Table of surface energy and mean nearest-neighbour distance for films with (0001) faces

This table gives calculated values of the surface energy and mean nearest-neighbour distance for 12 films with (0001) faces. All values come from EAM calculations run in LAMMPS.

| crystal | crystal structure | film | surface energy (J/m²) | mean nearest-neighbour distance (Å) |
|---|---|---|---|---|
| TiNi3(0001) | P6_3/mmc | 14.6 Å | 1.73 | 2.55 |
| AlAg(0001) | R-3m | 9.0 Å | 0.81 | 2.85 |
| Ni(0001) | hcp | 22.1 Å | 1.75 | 2.48 |
| ReW4(0001) | R-3m | 13.6 Å | 3.05 | 2.68 |
| Zr2Ta3(0001) | R-3m | 14.6 Å | 1.87 | 2.85 |
| Fe2Ni9Pt(0001) | P-3m1 | 12.4 Å | 1.71 | 2.48 |
| TaMo4(0001) | R-3m | 13.7 Å | 2.65 | 2.70 |
| WMo3(0001) | R-3m | 5.4 Å | 2.91 | 2.64 |
| ReW3(0001) | R-3m | 3.6 Å | 3.07 | 2.58 |
| CuAu2(0001) | P-3m1 | 19.9 Å | 1.19 | 2.64 |
| Al3Ni2(0001) | R-3m | 9.9 Å | 1.20 | 2.50 |
| Fe2Ni(0001) | P-3m1 | 7.4 Å | 1.89 | 2.41 |

No clear connection between the mean nearest-neighbour distance and the surface energy can be seen in this table.